Here are 12 crystals of space group Fm-3m that contain chlorine. We calculated their density and volume per atom with SevenNet-l3i5, using SevenNet. Everything is calculated except the mean atomic mass. That one you read off the formula.

```
crystal      density (g/cm³)  volume per atom (Å³)  mean atomic mass (u)
CsTlCl3                 4.03                 36.55                  88.7
Cs2PtCl6                3.81                 32.62                  74.8
Cs2ReCl6                3.67                 33.39                  73.9
Cs2WCl6                 3.71                 32.90                  73.6
Cs2HfCl6                3.52                 34.47                  73.0
Cs2MoCl6                3.22                 32.89                  63.8
Cs2GeCl6                3.09                 32.94                  61.2
Rb2TeCl6                2.89                 32.69                  56.8
K2ReCl6                 3.07                 28.66                  53.0
K2WCl6                  3.09                 28.36                  52.7
Na6Se2ClO8F             2.75                 16.07                  26.6
Na6S2ClO8F              2.41                 14.75                  21.4
```

The volume per atom runs from 14.75 Å³ for Na6S2ClO8F up to 36.55 Å³ for CsTlCl3. Now compare the mean atomic mass with the volume per atom. A higher mean atomic mass mostly comes with a larger volume per atom. The trend isn't perfect. Compare Cs2PtCl6 with Cs2GeCl6. Mean atomic mass: 74.8 u and 61.2 u. Volume per atom: 32.62 Å³ and 32.94 Å³. So Cs2PtCl6 has the higher mean atomic mass, but its volume per atom is smaller. Mean volume per atom: 33.68 Å³ for the 7 crystals that contain caesium, 24.11 Å³ for the others.